## Table of change in volume per atom and distance to the site's neighbours for point defects in crystals that contain lanthanum

Below are the change in volume per atom and distance to the site's neighbours of 11 point defects in crystals that contain lanthanum, all computed with PBE using Quantum ESPRESSO.

```
crystal     crystal structure                      defect  change in volume (%)  mean distance to neighbours (Å)
LaHO                   P4/nmm  As-doped, cell of 24 atoms                   8.0                             2.80
La5YO9                   P3m1  Ba-doped, cell of 45 atoms                   1.4                             2.58
LaCl3                  P6_3/m  Br-doped, cell of 24 atoms                   1.0                             3.39
LaCrO3                   R-3c  Ni-doped, cell of 30 atoms                   0.1                             2.05
Ba2LaCu3O7               Pmmm   N-doped, cell of 26 atoms                   0.0                             1.90
LaZn2             cubic Laves                    6.25% Al                  −0.1                             2.83
LaAl2Ru2B              P4/mmm                       25% C                  −0.7                             2.05
LaRu3B2                P6/mmm                       25% Y                  −0.8                             3.17
LaTeF                  P4/nmm  As-doped, cell of 24 atoms                  −1.3                             3.45
LaSeBr                   Pnma                     12.5% S                  −1.6                             3.37
LaCuSbO                P4/nmm                      25% Ge                  −4.5                             2.40
```

The largest change in volume per atom belongs to As-doped LaHO at 8.0 %, the smallest change in volume per atom to LaCuSbO with 25% Ge at −4.5 %. No clear trend connects change in volume per atom with distance to the site's neighbours in this table.